## Lattice parameter a and density of selected crystals of space group R-3m that contain tellurium

The lattice parameter a and density of 13 crystals of space group R-3m that contain tellurium were calculated with SevenNet-l3i5+D3(BJ), using SevenNet 0.13.0, and are collected in the table. The mean atomic mass column is obtained from the formula, not from the calculations.

```
crystal,a (Å),density (g/cm³),mean atomic mass (u)
GaGeTe,4.074,5.4,89.98
Sc2Te3,4.050,5.6,94.54
Sb2TeSe2,4.125,6.4,105.81
Sb2Te2Se,4.174,6.5,115.54
Sb2Te3,4.271,6.6,125.26
BiSbTeSe2,4.171,7.1,123.26
MnBi2Te2Se2,4.133,7.5,126.58
Bi2TeI,4.351,7.6,168.12
Bi2Te2S,4.235,7.7,141.04
MnBi2Te4,4.232,7.8,140.47
Bi2Te2Se,4.288,7.9,150.43
Bi2Te3,4.379,7.9,160.15
Bi8Te9,4.401,8.2,165.90
```

At 4.401 Å, the lattice parameter a of Bi8Te9 is the largest in the table. That of Sc2Te3, 4.050 Å, is the smallest. The lattice parameter a and the mean atomic mass tend to rise together. The tendency does not hold for Sb2Te2Se and MnBi2Te2Se2. Although Sb2Te2Se has the larger lattice parameter a of the two (4.174 Å, 4.133 Å), its mean atomic mass of 115.54 u is lower than the 126.58 u of MnBi2Te2Se2. Averaged over the 8 crystals that contain bismuth, the lattice parameter a is 4.274 Å, against 4.139 Å for the rest.